The following table gives 7 crystals of space group Cmmm together with their density, density of states near the Fermi level and volume per atom, as obtained from optB86b-vdW calculations run in VASP 6.6.1.

```
crystal,density (g/cm³),DOS within 0.2 eV of the Fermi level (states/eV per atom),volume per atom (Å³)
Hf2TaN,14.253,0.436,16.075
AlIn,5.285,0.470,22.278
HfTiGe2,8.841,0.471,17.449
NbW,13.780,0.623,16.675
Y2MgNiCu,5.252,0.720,20.510
Y2MgNiAu,7.057,0.748,21.543
TiNb,6.812,1.692,17.158
```

Crystals with a higher density tend to have a smaller volume per atom, although the trend is not strict. AlIn and Y2MgNiCu are an example that does not fit. Although the density of AlIn is higher (5.285 g/cm³, versus 5.252 g/cm³ for Y2MgNiCu), its volume per atom is larger (22.278 Å³, versus 20.510 Å³). To obtain a density, we divide the mean atomic mass by the volume per atom. For a mass in u and a volume in Å³, a factor of 1.6605 converts the result to g/cm³. The volume per atom ranges from 16.075 Å³ for Hf2TaN up to 22.278 Å³ for AlIn.